Below are substitution energy and change in volume per atom for 11 scandium-doped crystals that contain carbon. All values come from PET-OMat-S calculations run in UPET 0.3.1.

```
crystal   crystal structure                      defect  substitution energy (eV)  change in volume (%)
Si4SnC5                P3m1  Sc-doped, cell of 40 atoms                    -1.359                -0.429
VSiC2                   R3m  Sc-doped, cell of 28 atoms                    -0.640                 2.292
Hf2TaWC3                R3m  Sc-doped, cell of 28 atoms                     0.165                 0.766
Zr3CN                   R-3  Sc-doped, cell of 30 atoms                     0.328                -0.106
HfNbAlC               P-3m1  Sc-doped, cell of 32 atoms                     0.436                 0.232
HfTaNbC3              P-3m1  Sc-doped, cell of 36 atoms                     0.668                -0.049
TiSiC2                 P3m1  Sc-doped, cell of 36 atoms                     1.000                 1.266
ZrHfC2               P4/mmm  Sc-doped, cell of 32 atoms                     1.025                -0.227
TiSi3C4               P-4m2  Sc-doped, cell of 32 atoms                     1.043                 1.310
HfC               rock salt  Sc-doped, cell of 32 atoms                     1.179                 0.037
TiC               rock salt  Sc-doped, cell of 32 atoms                     1.247                 1.350
```

Compared crystal by crystal, substitution energy and change in volume per atom follow no recognizable pattern. Sc-doped ZrHfC2 and Sc-doped TiSi3C4 nearly match in substitution energy (1.025 eV and 1.043 eV), whereas their changes in volume per atom stand clearly apart at -0.227 % and 1.310 %. The energies refer to neutral defects and to atoms taken from or returned to the pure elements.